Summary of formation energy and minimum direct gap in crystals of space group P-4m2

Using GPAW with r2SCAN, we computed formation energy and minimum direct gap for 10 crystals of space group P-4m2. The values follow. The mean atomic mass is taken from the formula rather than computed.

| crystal | formation energy (eV/atom) | mean atomic mass (u) | minimum direct gap (eV) |
|---|---|---|---|
| Zn6Te5S | −0.6153 | 89 | 1.656 |
| Mg3CdO4 | −2.3908 | 31 | 2.229 |
| Si2GeSn | 0.1197 | 62 | 0.487 |
| YTaO4 | −3.3302 | 56 | 3.312 |
| GePbC2 | 0.9300 | 76 | 0.564 |
| GeSiC2 | 0.0092 | 31 | 1.805 |
| LaTaO4 | −3.1437 | 64 | 3.109 |
| AgGaS2 | −0.6127 | 60 | 1.074 |
| ScTaO4 | −3.3341 | 48 | 3.411 |
| Ga3CuAs2Se2 | −0.5078 | 73 | 0.275 |

- Broadly, a crystal with a higher formation energy has a smaller minimum direct gap.
- This does not hold for GePbC2 and Ga3CuAs2Se2. Although GePbC2 has the higher formation energy (0.9300 eV/atom against −0.5078 eV/atom), its minimum direct gap of 0.564 eV is larger than the 0.275 eV of Ga3CuAs2Se2.
- Mean minimum direct gap: 3.277 eV for the 3 crystals that contain tantalum, 1.156 eV for the others.
- The series ScTaO4 3.411 eV, YTaO4 3.312 eV, LaTaO4 3.109 eV shows a minimum direct gap that falls at every step down the group.
- Values of minimum direct gap run from 0.275 eV (Ga3CuAs2Se2) up to 3.411 eV (ScTaO4).